We calculate the volume per atom and density of states near the Fermi level of 12 crystals of space group Cm with PBE, using VASP, and collect the results in the table below.

| crystal | volume per atom (Å³) | DOS within 0.2 eV of the Fermi level (states/eV per atom) |
|---|---|---|
| B2SbN | 12.81 | 0.27 |
| Al5Ni2Cu2Ir | 13.94 | 0.37 |
| ZrHf2Ti2N5 | 11.04 | 0.40 |
| MnFeAs2O6 | 13.36 | 0.32 |
| BaCaBi2Sb2 | 35.75 | 0.49 |
| InBSbN | 20.12 | 0.43 |
| B4SbN3 | 11.14 | 0.20 |
| TaNb2CO2 | 11.39 | 0.51 |
| InAlSb2 | 26.03 | 0.44 |
| Ti2NiMo3 | 15.31 | 1.16 |
| Si3GeSn2 | 25.47 | 0.09 |
| AlGa3Bi3P | 29.87 | 0.09 |

In this table, density of states near the Fermi level and volume per atom show no clear relation.